# Overview of the work function and energy above the bulk of single layers

Using VASP with rVV10, I obtained the work function and energy above the bulk of 12 single layers, listed in the table below.

```
crystal     work function (eV)  energy above the bulk (J/m²)
MnFeCl4                    5.9                         0.265
FeClO                      6.6                         0.309
HfSnTe2Se2                 5.6                         0.357
CoSBr                      5.9                         0.378
ZrSn3Se8                   6.0                         0.378
NiPS4                      5.5                         0.397
C                          4.3                         0.418
TaSnTe4                    5.2                         0.434
TaNbPdSe6                  5.3                         0.441
Zr2TiWTe8                  4.8                         0.473
VCr2Te4Se2                 5.1                         0.496
NbWTe4                     5.1                         0.504
```

I obtain the largest work function for FeClO, with 6.6 eV, and the smallest for C, with 4.3 eV. In general, the energy above the bulk is lower where the work function is larger, though not in every case. The tendency does not hold for VCr2Te4Se2 and C. The work function of VCr2Te4Se2 is larger (5.1 eV, against 4.3 eV for C). Its energy above the bulk is higher (0.496 J/m², against 0.418 J/m²).